# Calculated defect formation energy and maximum gap near the Fermi level of oxygen interstitials

This table contains the defect formation energy and maximum gap near the Fermi level of 13 oxygen interstitials. All values were obtained from calculations with r2SCAN in VASP.

| crystal | crystal structure | defect | defect formation energy (eV) | max. gap near the Fermi level (eV) |
|---|---|---|---|---|
| NaSb | P2_1/c | O interstitial, cell of 33 atoms | -2.291 | 0.762 |
| In2O3 | Pbca | O interstitial, cell of 41 atoms | 1.793 | 1.278 |
| LiNbO2 | P6_3/mmc | O interstitial, cell of 33 atoms | 1.347 | 1.418 |
| HfO2 | Pca2_1 | O interstitial, cell of 25 atoms | 7.724 | 4.122 |
| Ga2InP3 | P3m1 | O interstitial, cell of 25 atoms | -1.561 | 1.353 |
| Al2Ga2GeO8 | C2/m | O interstitial, cell of 40 atoms | 2.628 | 3.546 |
| Sc4AlN5 | R-3m | O interstitial, cell of 41 atoms | 0.766 | 0.439 |
| ZrO2 | Pca2_1 | O interstitial, cell of 25 atoms | 7.332 | 3.984 |
| LaAlO3 | I4/mcm | O interstitial, cell of 41 atoms | 2.557 | 4.363 |
| KBa4Sb3O | I4/mcm | O interstitial, cell of 37 atoms | -2.439 | 1.330 |
| Sc3Al3WO12 | R3 | O interstitial, cell of 39 atoms | 2.510 | 2.431 |
| Y2TaNbO8 | C2 | O interstitial, cell of 25 atoms | 1.511 | 3.770 |
| HfGeO4 | I4_1/a | O interstitial, cell of 25 atoms | 2.470 | 4.832 |

Among these crystals, the maximum gap near the Fermi level is largest for the O interstitial in HfGeO4 (4.832 eV) and smallest for the O interstitial in Sc4AlN5 (0.439 eV). A tendency can be observed for the defect formation energy to be higher in crystals whose maximum gap near the Fermi level is larger, though not without exceptions. The tendency does not hold for the O interstitial in KBa4Sb3O and the O interstitial in Sc4AlN5. The maximum gap near the Fermi level is 1.330 eV for the O interstitial in KBa4Sb3O and 0.439 eV for the O interstitial in Sc4AlN5, but the defect formation energy of the O interstitial in KBa4Sb3O, -2.439 eV, is lower than the 0.766 eV of the O interstitial in Sc4AlN5. The 10 crystals that contain oxygen have a mean maximum gap near the Fermi level of 3.107 eV, against 0.851 eV for the remaining crystals.